# Results for films that contain barium: density of states near the Fermi level and work function

We calculated density of states near the Fermi level and work function for 10 films that contain barium with r2SCAN in VASP, and the results are collected in the table below. We did not relax the structures in this step. That had already been done with PBEsol.

| crystal | crystal structure | film | DOS within 0.2 eV of the Fermi level (states/eV per atom) | work function (eV) |
|---|---|---|---|---|
| BaTaS3(10-10) | P6_3/mmc | 17.6 Å | 0.25 | 2.9 |
| BaNi2As2(001) | C2/m | 3.9 Å | 0.46 | 4.5 |
| Ba4Mg7In(10-10) | – | 11 Å, In at the surface | 0.86 | 2.4 |
| BaSi2(11-20) | P6/mmm | 4.1 Å | 0.35 | 3.3 |
| BaCaN(11-20) | – | 7 Å, Ba at the surface | 0.40 | 2.0 |
| RaBa2(110) | – | 11 Å, Ba at the surface | 1.04 | 2.4 |
| BaAl4(100) | I4/mmm | 6.8 Å | 0.60 | 3.7 |
| BaCaGeSn(010) | – | 9 Å, Ba at the surface | 0.55 | 2.8 |
| BaRu2P2(101) | I4/mmm | 11.4 Å | 0.49 | 4.2 |
| BaNiS2(100) | P4/nmm | 4.3 Å | 0.87 | 4.0 |

The highest density of states near the Fermi level in the table belongs to RaBa2(110), at 1.04 states/eV per atom, and the lowest to BaTaS3(10-10), at 0.25 states/eV per atom. We could not find any clear link between density of states near the Fermi level and work function in these results.